**Films that contain tin: calculated ionisation energy and electron affinity**

The table lists the ionisation energy and electron affinity of 6 films that contain tin, as calculated with PBE in Quantum ESPRESSO.

```
crystal,crystal structure,film,ionisation energy (eV),electron affinity (eV)
TiSnS4(110),Imma,10.2 Å,6.272,5.42
Mg2Sn(111),antifluorite,11.8 Å,3.404,3.28
GeSnO4(010),P2_1/c,7.0 Å,8.019,6.37
SnC(110),zinc blende,"10.8 Å, H-capped",4.524,2.98
Sn2Pb3Se3S2(11-20),R-3m,6.4 Å,4.246,3.96
SnO2(100),rutile,7.3 Å,7.969,6.43
```

The electron affinity broadly follows the ionisation energy: where the ionisation energy is higher, the electron affinity is mostly larger too. The tendency does not hold for every pair. For GeSnO4(010), the ionisation energy is higher than for SnO2(100) (8.019 eV and 7.969 eV), but the electron affinity is smaller (6.37 eV and 6.43 eV). The electron affinity is largest for SnO2(100), at 6.43 eV, and smallest for SnC(110), at 2.98 eV.